# Density of states near the Fermi level, distance to the site's neighbours and change in volume per atom of point defects in crystals that contain gallium

In this example, 12 point defects in crystals that contain gallium are compared. Their density of states near the Fermi level, distance to the site's neighbours and change in volume per atom were calculated with PBE, using the unnamed code.

\begin{tabular}{lrrrrr}
\hline
crystal & crystal structure & defect & DOS within 0.4 eV of the Fermi level (states/eV per atom) & mean distance to neighbours (Å) & change in volume (\%) \\
\hline
Ti2AlGa & Pmmm & Si-doped, cell of 32 atoms & 0.79 & 2.7924 & -0.736 \\
GaCoCuAs & Pmn2\_1 & Si-doped, cell of 32 atoms & 0.45 & 2.5373 & -0.712 \\
GaAs & NiAs type & Zn-doped, cell of 36 atoms & 0.47 & 2.6904 & -0.372 \\
AlGa5Ru6 & Pmmm & 8.33\% Cu & 0.66 & 2.6630 & -0.088 \\
GaNi & CsCl type & Mn-doped, cell of 32 atoms & 0.51 & 2.5406 & 0.266 \\
GaInSbN & R3m & Cd-doped, cell of 28 atoms & 0.25 & 2.1693 & 0.418 \\
AlGa2PN2 & P3m1 & 6.25\% Ge & 0.08 & 2.0057 & 0.793 \\
ScGaInSb3 & I4mm & Zr-doped, cell of 30 atoms & 0.43 & 2.8729 & 1.019 \\
GaInSbP & P3m1 & 25\% Si, +2\% biaxial strain in the (0001) plane & 0.21 & 2.5606 & 1.198 \\
GaCuS2 & Cm & 11.1\% Mg, −1\% biaxial strain in the (10-10) plane & 0.18 & 2.4325 & 1.661 \\
GaBi & P4/nmm & 25\% Cd & 0.47 & 3.2058 & 2.324 \\
GaB2Sb2As & P3m1 & Zn-doped, cell of 24 atoms & 0.10 & 2.4831 & 3.317 \\
\hline
\end{tabular}

Of all crystals in the table, Zn-doped GaB2Sb2As has the largest change in volume per atom, 3.317 %, while Si-doped Ti2AlGa has the smallest change in volume per atom, -0.736 %. When the crystals are compared in pairs, the one with the higher density of states near the Fermi level usually has the smaller change in volume per atom. Not all crystals follow the trend, as GaBi with 25% Cd and AlGa2PN2 with 6.25% Ge show. The density of states near the Fermi level is higher for GaBi with 25% Cd (0.47 states/eV per atom versus 0.08 states/eV per atom), but the change in volume per atom of GaBi with 25% Cd, 2.324 %, is larger than that of AlGa2PN2 with 6.25% Ge, 0.793 %.